# Crystals that contain titanium: formation energy and mean nearest-neighbour distance

For 8 crystals that contain titanium, the table gives the formation energy and mean nearest-neighbour distance as calculated with r2SCAN+SOC using the unnamed plane-wave code. Unlike the other columns, the mean atomic mass follows directly from the formula.

```
crystal     structure  formation energy (eV/atom)  mean nearest-neighbour distance (Å)  mean atomic mass (u)
TiTaNb2       Heusler                      0.0496                               2.8461                 103.7
TiTaMo2       Heusler                     −0.1108                               2.7602                 105.2
TiAl2          I4/mmm                     −0.2859                               2.7888                  33.9
Ti3TaC4         P-43m                     −0.3752                               2.0529                  46.6
ZrTiSi2Ge2       F222                     −0.4481                               2.6381                  56.8
Ti2Ta2CN         P3m1                     −1.0034                               2.1371                  80.6
Ti3C2N          P-3m1                     −1.3815                               2.1334                  30.3
ZrTi3N4        I4/mmm                     −1.8878                               2.1425                  36.4
```

Of the crystals listed, TiTaNb2 has the largest mean nearest-neighbour distance, at 2.8461 Å, and Ti3TaC4 the smallest, at 2.0529 Å. Crystals with a higher formation energy tend to have a larger mean nearest-neighbour distance, though not in every case. Ti3TaC4 has a higher formation energy than ZrTi3N4 (−0.3752 eV/atom against −1.8878 eV/atom). Its mean nearest-neighbour distance, at 2.0529 Å, is nevertheless smaller than the 2.1425 Å of ZrTi3N4.